Table of density and volume per atom for crystals of two elements

Here are density and volume per atom for 10 crystals of two elements. The calculations used MACE-MPA-0 and were carried out in MACE. The mean atomic mass is derived from the formula, not from the calculations.

```json
[
  {"crystal": "SiGe3", "structure": "R3m", "density (g/cm³)": 4.542, "volume per atom (Å³)": 22.48, "mean atomic mass (u)": 61.49},
  {"crystal": "Ti2Ru", "structure": "antifluorite", "density (g/cm³)": 6.095, "volume per atom (Å³)": 17.87, "mean atomic mass (u)": 65.60},
  {"crystal": "Zn3Ag", "structure": "P-6m2", "density (g/cm³)": 8.012, "volume per atom (Å³)": 15.75, "mean atomic mass (u)": 76.00},
  {"crystal": "Mo5Si3", "structure": "P6_3/mcm", "density (g/cm³)": 8.090, "volume per atom (Å³)": 14.47, "mean atomic mass (u)": 70.50},
  {"crystal": "FeCo", "structure": "P2_1/m", "density (g/cm³)": 8.213, "volume per atom (Å³)": 11.60, "mean atomic mass (u)": 57.39},
  {"crystal": "FeSn2", "structure": "I4/mcm", "density (g/cm³)": 8.530, "volume per atom (Å³)": 19.03, "mean atomic mass (u)": 97.75},
  {"crystal": "CoRu", "structure": "CsCl type", "density (g/cm³)": 10.588, "volume per atom (Å³)": 12.55, "mean atomic mass (u)": 80.00},
  {"crystal": "Ni2Rh3", "structure": "C2/m", "density (g/cm³)": 10.797, "volume per atom (Å³)": 13.11, "mean atomic mass (u)": 85.22},
  {"crystal": "InAu", "structure": "P4/mmm", "density (g/cm³)": 12.252, "volume per atom (Å³)": 21.13, "mean atomic mass (u)": 155.89},
  {"crystal": "Ta2V", "structure": "Fmmm", "density (g/cm³)": 13.643, "volume per atom (Å³)": 16.75, "mean atomic mass (u)": 137.61}
]
```

- Where the density is higher, the mean atomic mass is usually higher too.
- Compare FeCo with Ti2Ru. The density of FeCo, 8.213 g/cm³, is higher than the 6.095 g/cm³ of Ti2Ru. The mean atomic mass of FeCo, 57.39 u, is lower than the 65.60 u of Ti2Ru. This goes against the tendency.
- Ti2Ru is less dense than FeCo despite heavier atoms. The reason is volume. Each atom of Ti2Ru occupies 17.87 Å³, and each atom of FeCo occupies 11.60 Å³.
- The density ranges from 4.542 g/cm³ for SiGe3 to 13.643 g/cm³ for Ta2V.